Calculations with PBEsol in CP2K yielded the maximum atomic spin moments of 16 crystals of four elements, which are listed below. Unlike the other columns, the mean atomic mass is determined by the formula alone and is not a result of the calculations.

| crystal | structure | max. spin moment of an atom (μB) | mean atomic mass (u) |
|---|---|---|---|
| Ti2MnFeO6 | R3 | 4.63 | 30.25 |
| CaMnB4C4 | P4/m | 4.49 | 18.63 |
| ScFeBi2O6 | R3 | 4.11 | 61.48 |
| Mn2PtRuP2 | Pmn2_1 | 3.37 | 78.00 |
| Fe6CoNi2Pt | P4mm | 2.91 | 70.65 |
| Ca2TiMn2O8 | C2/m | 2.87 | 28.15 |
| CsTiI2Cl | P4/mmm | 2.06 | 94.01 |
| CoCu2SnS4 | Fmm2 | 1.99 | 54.12 |
| K4MoCO6 | C2 | 1.70 | 30.03 |
| Zr2HfVO8 | Amm2 | 1.16 | 44.99 |
| Li3Al2NiO6 | C2/m | 0.73 | 19.12 |
| Zn2CuAs2O8 | P-1 | 0.69 | 36.32 |
| Hf2CdCuO6 | R3 | 0.64 | 62.89 |
| Ti3Co3SiGe2 | P-62m | 0.00 | 54.86 |
| HfTi2MoO8 | C2/m | 0.00 | 41.51 |
| TiTaNb2O8 | Pmmm | 0.00 | 45.22 |

Comparable values of the mean atomic mass (30.25 u for Ti2MnFeO6, 30.03 u for K4MoCO6) are accompanied by distinctly different values of the maximum atomic spin moment (4.63 μB and 1.70 μB). No clear relation between the mean atomic mass and the maximum atomic spin moment is apparent in these data. Averaged over the 4 crystals that contain manganese, the maximum atomic spin moment is 3.84 μB, and over the others 1.33 μB.

The present calculations give no indication of whether every crystal considered can be synthesised. Some exist only as hypothetical structures.